Listed here are the mean nearest-neighbour distance and surface energy of 13 films that contain tungsten, each value calculated with SevenNet-0 in SevenNet.

| crystal | crystal structure | film | mean nearest-neighbour distance (Å) | surface energy (J/m²) |
|---|---|---|---|---|
| TaWMo(100) | I4mm | 9.5 Å | 2.7019 | 3.44 |
| TiTaW2(010) | Cmm2 | 4.5 Å | 2.6040 | 2.47 |
| VW3Si8(010) | Immm | 11.8 Å | 2.5637 | 1.13 |
| TaW6(010) | Fmmm | 4.5 Å | 2.5193 | 2.88 |
| WGe2(100) | I4/mmm | 11.6 Å | 2.6273 | 1.10 |
| Ta5RuW4(110) | P4/mmm | 6.8 Å | 2.7032 | 2.94 |
| TaNbW2Mo2(010) | Amm2 | 4.5 Å | 2.6137 | 2.56 |
| TaW2N3(10-10) | P-62c | 4.3 Å | 2.0776 | 1.65 |
| Ta2WSi6(001) | C222 | 6.5 Å | 2.5776 | 1.68 |
| W2B(101) | I4/mcm | 5.4 Å | 2.2105 | 3.50 |
| W5Mo(010) | Cmmm | 9.0 Å | 2.6234 | 3.25 |
| ReWB(110) | Fmmm | 6.1 Å | 2.2765 | 2.71 |
| WMo5(100) | C2/m | 11.5 Å | 2.5412 | 2.84 |

- The surface energy of W2B(101), 3.50 J/m², is the highest in the table, and that of WGe2(100), 1.10 J/m², is the lowest.
- In these data the surface energy shows no clear dependence on the mean nearest-neighbour distance.
- For the crystals that contain molybdenum, 4 in all, the surface energy averages 3.02 J/m², while the others average 2.23 J/m².